Volume per atom, maximum zone-centre phonon frequency without LO shift and minimum optical phonon frequency of crystals of space group R3m

This table holds calculated volume per atom, maximum zone-centre phonon frequency without LO shift and minimum optical phonon frequency for 10 crystals of space group R3m. The method is r2SCAN, the unnamed program.

| crystal | volume per atom (Å³) | max. phonon at Γ, no LO shift (cm⁻¹) | min. optical phonon at Γ (cm⁻¹) |
|---|---|---|---|
| Ge2SiN4 | 9.34 | 907.6 | 153 |
| ZrSiC2 | 13.35 | 776.7 | 144 |
| AlBAs2 | 18.29 | 636.7 | 96 |
| Si7Sn | 21.79 | 500.8 | 65 |
| GaAl3As4 | 22.85 | 385.5 | 57 |
| CdO | 16.29 | 453.2 | 34 |
| Ga3InSb4 | 30.41 | 219.0 | 32 |
| Mg5Te2S3 | 26.76 | 396.3 | 30 |
| Cd2AsCl | 29.59 | 210.7 | 29 |
| Ga4In3Sb7 | 31.62 | 215.2 | 24 |

Crystals with a larger volume per atom mostly have a lower maximum zone-centre phonon frequency without LO shift. One exception is AlBAs2. Its volume per atom is larger than that of CdO, 18.29 Å³ against 16.29 Å³, but its maximum zone-centre phonon frequency without LO shift is higher, 636.7 cm⁻¹ against 453.2 cm⁻¹.